Films that contain iron: maximum atomic spin moment and work function

Here you will find 11 films that contain iron with their maximum atomic spin moment and work function, each value calculated using PW91 as implemented in SIESTA 5.4.2. Structures were relaxed with PBEsol first, and the properties were then calculated on those fixed structures with a different method.

| crystal | crystal structure | film | max. spin moment of an atom (μB) | work function (eV) |
|---|---|---|---|---|
| FeCoIr(0001) | – | 12 Å, Ir at the surface | 2.33 | 5.3 |
| FeCoPt(0001) | – | 12 Å, Pt at the surface | 2.71 | 5.1 |
| FeCoNi2(110) | Pmmm | 4.0 Å | 2.90 | 4.9 |
| FeB(010) | Pnma | 8.8 Å | 1.80 | 4.8 |
| GaFe3(0001) | P6_3/mmc | 4.1 Å | 2.53 | 4.7 |
| Fe3Co(110) | P4/mmm | 5.9 Å | 2.78 | 4.6 |
| Fe2CoRh(110) | P4/mmm | 6.1 Å | 3.09 | 4.6 |
| InFeCo2(110) | Heusler | 8.3 Å | 2.85 | 4.4 |
| FeGe(001) | P2_13 | 9.2 Å | 2.15 | 4.3 |
| Fe2Ni2AsP(11-20) | R-3m | 5.6 Å | 2.26 | 4.1 |
| Mn3Fe2O5(001) | – | 11 Å, Fe at the surface | 4.16 | 3.3 |

The maximum atomic spin moment spans a range from 1.80 μB for FeB(010) up to 4.16 μB for Mn3Fe2O5(001), which mark the smallest and largest values in the set. In this table the maximum atomic spin moment and the work function show no clear relation to each other.